For 20 films with (001) faces, the work function and density of states near the Fermi level were calculated with PBE, using GPAW. The results are given in the table below.

| crystal | crystal structure | film | work function (eV) | DOS within 0.2 eV of the Fermi level (states/eV per atom) |
|---|---|---|---|---|
| Pd(001) | fcc | 17.7 Å | 5.09 | 2.2 |
| Ni(001) | fcc | 19.3 Å | 4.92 | 1.7 |
| Mo(001) | bcc | 7.9 Å | 3.94 | 1.4 |
| AlCo(001) | P2_13 | 6.9 Å | 4.47 | 1.2 |
| RhO2(001) | rutile | 4.7 Å | 5.34 | 1.1 |
| Zr2NiSi(001) | – | 8 Å, Si at the surface | 3.90 | 1.1 |
| Ir(001) | fcc | 11.6 Å | 5.54 | 1.0 |
| Fe(001) | fcc | 8.7 Å | 4.25 | 0.9 |
| CaC2(001) | Cmcm | 4.8 Å | 2.43 | 0.8 |
| NbWMo(001) | Cmcm | 9.1 Å | 4.49 | 0.8 |
| FeB(001) | Pnma | 8.0 Å | 4.69 | 0.6 |
| Pd2SiGe(001) | P2_1/m | 6.3 Å | 4.39 | 0.6 |
| Al(001) | fcc | 4.0 Å | 4.44 | 0.5 |
| S(001) | Cmmm | 10.3 Å | 5.95 | 0.5 |
| IrTe2(001) | Pa-3 | 13.1 Å | 4.52 | 0.5 |
| In2B(001) | Pnnm | 3.8 Å | 3.92 | 0.5 |
| Au3Sn8Bi4(001) | – | 10 Å, Bi at the surface | 3.88 | 0.4 |
| GaHg(001) | P2_13 | 11.4 Å | 4.13 | 0.3 |
| Au(001) | bcc | 11.6 Å | 4.92 | 0.3 |
| AgAu4(001) | – | 7 Å, Au at the surface | 4.97 | 0.3 |

There is no clear connection between the work function and the density of states near the Fermi level of these crystals. The work function of Ni(001) (4.92 eV) is close to that of AgAu4(001) (4.97 eV), but the density of states near the Fermi level is clearly different, at 1.7 states/eV per atom against 0.3 states/eV per atom.